Here we compare 13 crystals of three elements in terms of their minimum direct gaps. The values were computed with PBE, using ABINIT. Unlike the other columns, the mean atomic mass is not calculated but read off from the formula.

```
crystal            minimum direct gap (eV)  mean atomic mass (u)
MgGeN2 (P3m1)                        0.152                 31.24
SnPb3Te4 (P4/mmm)                    0.410                156.34
Cd6Se5S (P3m1)                       0.569                 91.78
LiTaS2 (P6_3/mmc)                    0.739                 63.00
K4ZnP2 (R-3m)                        1.033                 40.53
HfGe2N4 (P2_1/m)                     1.674                 54.25
NbAlO4 (P-4m2)                       2.200                 30.65
Ge2SnO6 (C222)                       2.434                 40.00
Mg6Se5S (P3m1)                       2.643                 47.73
NaHO (P2_1/m)                        2.860                 13.33
Li3NbS4 (P-43m)                      3.056                 30.25
LiNbO3 (Cmcm)                        3.407                 29.57
LiAlH4 (P-43m)                       5.306                  6.33
```

In this set, no crystal exceeds LiAlH4 in minimum direct gap (5.306 eV), and none falls below MgGeN2 (0.152 eV). The minimum direct gap and the mean atomic mass broadly run against each other: where the minimum direct gap is larger, the mean atomic mass is usually lower.

One exception is HfGe2N4: its minimum direct gap of 1.674 eV is larger than that of MgGeN2 (0.152 eV), but its mean atomic mass, 54.25 u, is higher than the 31.24 u of MgGeN2. The 4 crystals that contain lithium have a mean minimum direct gap of 3.127 eV, the others one of 1.553 eV.